### Crystals of space group C2/m: band gaps

The table below gives the band gaps of 10 crystals of space group C2/m, calculated with LDA in SIESTA 5.4.2. The structures used had previously been relaxed with r2SCAN+D3(BJ). Mean atomic masses are taken from the formulae and do not come from the calculations. Measured band gaps are usually larger than those calculated with LDA.

| crystal | mean atomic mass (u) | band gap (eV) |
|---|---|---|
| MoN | 55.0 | 0.00 |
| TiSn3Se8 | 86.3 | 0.00 |
| BiI | 167.9 | 0.63 |
| TaNbS4 | 67.0 | 0.00 |
| HfTiSe4 | 90.4 | 0.00 |
| HfSn2Se2S4 | 78.0 | 0.19 |
| GaS | 50.9 | 1.76 |
| TiSn2Se2S4 | 63.5 | 0.00 |
| AlB3N4 | 14.4 | 2.53 |
| W2Se3S | 106.1 | 0.91 |

There is no evident connection here between band gap and mean atomic mass. The 3 crystals that contain titanium have a mean band gap of 0.00 eV, against 0.86 eV for the rest.